**Results for crystals of two elements: density and volume per atom**

Using SevenNet at the SevenNet-l3i5 level, we calculated the density and volume per atom of 16 crystals of two elements. The values are listed below. No calculation was needed for the mean atomic mass, which is obtained from the formula.

```
crystal     structure  mean atomic mass (u)  density (g/cm³)  volume per atom (Å³)
AuPb4            Ccce                205.15           11.520                 29.57
ZnPb3        P6_3/mmc                171.74            9.934                 28.71
PdPt2       CdI2 type                165.53           17.600                 15.62
InBi           P4/nmm                161.90            8.560                 31.41
TaMo3          P4/mmm                117.20           11.860                 16.41
TbAs        rock salt                116.93            7.744                 25.07
CoPd             Pmma                 82.68           10.185                 13.48
Co6Ir            Cmcm                 77.97           10.675                 12.13
ZrNi5           F-43m                 64.11            8.506                 12.52
Al2Cu3           R-3m                 48.92            6.070                 13.38
Fe2P     antifluorite                 47.55            6.578                 12.01
TiSi2            Fddd                 34.68            4.063                 14.17
SeO3             R-3c                 31.74            5.378                  9.80
Li2P3            C2/m                 21.36            1.864                 19.02
BeO          wurtzite                 12.51            2.973                  6.99
LiO         rock salt                 11.47            2.278                  8.36
```

InBi has the largest volume per atom in the table, at 31.41 Å³, whereas the smallest volume per atom belongs to BeO, at 6.99 Å³. The mean atomic mass and the volume per atom broadly move together. A crystal with a higher mean atomic mass will usually have a larger volume per atom, though not always. Compare Co6Ir with Li2P3: Co6Ir has the higher mean atomic mass (77.97 u against 21.36 u) but the smaller volume per atom (12.13 Å³ against 19.02 Å³). Another pair that breaks the pattern is PdPt2 and TbAs. Although PdPt2 has the higher mean atomic mass, at 165.53 u compared with 116.93 u, its volume per atom of 15.62 Å³ is smaller than that of TbAs, which is 25.07 Å³. The mean volume per atom is 8.38 Å³ among the 3 crystals that contain oxygen and 18.73 Å³ among the remainder.